# Crystals of space group C222 and their calculated net spin moments per atom

For 6 crystals of space group C222, the net spin moments per atom were calculated with TPSS, using VASP 6.6.1, and the results are collected in the table. The geometries come from a prior relaxation with PBEsol, a method other than the one used for the properties. Mean atomic masses were worked out from the formulas and do not depend on the method of calculation.

| crystal | mean atomic mass (u) | net moment per atom (μB) |
|---|---|---|
| HfTi2NbO8 | 41 | 0.06 |
| HfTi2WO8 | 49 | 0.14 |
| HfTi2MoO8 | 42 | 0.16 |
| HfTiV2O8 | 38 | 0.17 |
| Ti2VWO8 | 38 | 0.21 |
| Hf2VWO8 | 60 | 0.25 |

The largest net spin moment per atom in this set belongs to Hf2VWO8 (0.25 μB) and the smallest to HfTi2NbO8 (0.06 μB). In these data the mean atomic mass does not follow the net spin moment per atom in any evident way. For the 3 crystals that contain vanadium, the net spin moment per atom averages 0.21 μB. The others average 0.12 μB.